## Table of densities of states near the Fermi level for crystals that contain tantalum

This table gives densities of states near the Fermi level for 17 crystals that contain tantalum. None of these values are measured. They come from PBE calculations carried out in SIESTA. Unlike the other columns, the mean atomic mass follows from the chemical formula and needs no calculation.

| crystal | DOS within 0.2 eV of the Fermi level (states/eV per atom) | mean atomic mass (u) |
|---|---|---|
| Ta7Nb (Im-3m) | 1.40 | 169.94 |
| TaNbW2 (Pmmm) | 0.73 | 160.38 |
| Ta6AlSi (Pm-3) | 1.27 | 142.60 |
| Ta3Ru5W2 (P2/m) | 0.62 | 141.59 |
| Ta3Nb3Ge2 (R32) | 1.25 | 120.85 |
| TiTa (P-3m1) | 1.46 | 114.41 |
| Ta2W2C3N (Fmm2) | 0.38 | 97.45 |
| Ta4WC5 (I4/m) | 0.35 | 96.77 |
| Ta2MoN3 (P-6) | 0.44 | 83.31 |
| Ta2NbCN2 (P-6m2) | 0.41 | 82.47 |
| Ta2NbC3 (P-3m1) | 0.31 | 81.81 |
| TiTa3C4 (Cmmm) | 0.31 | 79.85 |
| TaMoC2 (R-3m) | 0.45 | 75.23 |
| TaNb2WC4 (R3m) | 0.35 | 74.83 |
| TaNb3P4 (Pm) | 0.70 | 72.95 |
| TaNbWSi6 (I4mm) | 0.23 | 69.58 |
| Ba2TaSbO6 (P4/mmm) | 0.09 | 67.34 |

The density of states near the Fermi level ranges from 0.09 states/eV per atom for Ba2TaSbO6 to 1.46 states/eV per atom for TiTa. The mean atomic mass and the density of states near the Fermi level tend to go together in this table: a higher mean atomic mass usually comes with a higher density of states near the Fermi level.

Compare Ta4WC5 with TaNb3P4. Although Ta4WC5 has the higher mean atomic mass (96.77 u versus 72.95 u), its density of states near the Fermi level of 0.35 states/eV per atom is lower than the 0.70 states/eV per atom of TaNb3P4. The same kind of deviation appears when TaNbW2 is compared with TiTa. The mean atomic mass is higher for TaNbW2 than for TiTa, at 160.38 u and 114.41 u respectively, whereas the density of states near the Fermi level is lower for TaNbW2 than for TiTa, at 0.73 states/eV per atom against 1.46 states/eV per atom. With mean atomic masses of 142.60 u and 141.59 u, Ta6AlSi and Ta3Ru5W2 are hardly different in this respect. Their densities of states near the Fermi level, 1.27 states/eV per atom and 0.62 states/eV per atom, are clearly apart. The mean density of states near the Fermi level is 0.37 states/eV per atom for the 7 crystals that contain carbon and 0.82 states/eV per atom for all others.